# Table of densities of states near the Fermi level for a set of crystals of four elements

This report covers 7 crystals of four elements. Their densities of states near the Fermi level were obtained from r2SCAN-L calculations carried out in VASP 6.6.1 and are given in the following table. Before the present calculations, PBEsol had been used to relax the crystal structures. It should be stated that the mean atomic mass follows from the formula alone and is not a calculated quantity.

```
crystal            mean atomic mass (u)  DOS within 0.2 eV of the Fermi level (states/eV per atom)
Ba2FePbO6 (Fm-3m)                 63.37                                                      0.103
Sr2FePbO6 (I4/m)                  53.43                                                      0.170
Ca2FePbO6 (I4/m)                  43.92                                                      0.198
ZrTiMo2C4 (C2/m)                  47.38                                                      0.337
FeCoPdPt (Pmmm)                  104.07                                                      0.506
CoCuPdPt (Pmmm)                  105.99                                                      0.828
CoPdPtRu (Pmmm)                  115.38                                                      1.192
```

The values of density of states near the Fermi level are bounded by those of CoPdPtRu and Ba2FePbO6, at 1.192 states/eV per atom and 0.103 states/eV per atom respectively. A higher mean atomic mass is, for the most part, accompanied by a higher density of states near the Fermi level. This does not hold for Ba2FePbO6 and Ca2FePbO6. The mean atomic mass is 63.37 u for Ba2FePbO6 and 43.92 u for Ca2FePbO6, while the density of states near the Fermi level is 0.103 states/eV per atom and 0.198 states/eV per atom, so the density of states near the Fermi level of Ba2FePbO6 is lower. Averaged over the 3 crystals that contain platinum, the density of states near the Fermi level is 0.842 states/eV per atom. For the remaining crystals the mean is 0.202 states/eV per atom.

These calculations leave open whether all of the crystals can actually be made, and some of them have so far existed only on paper.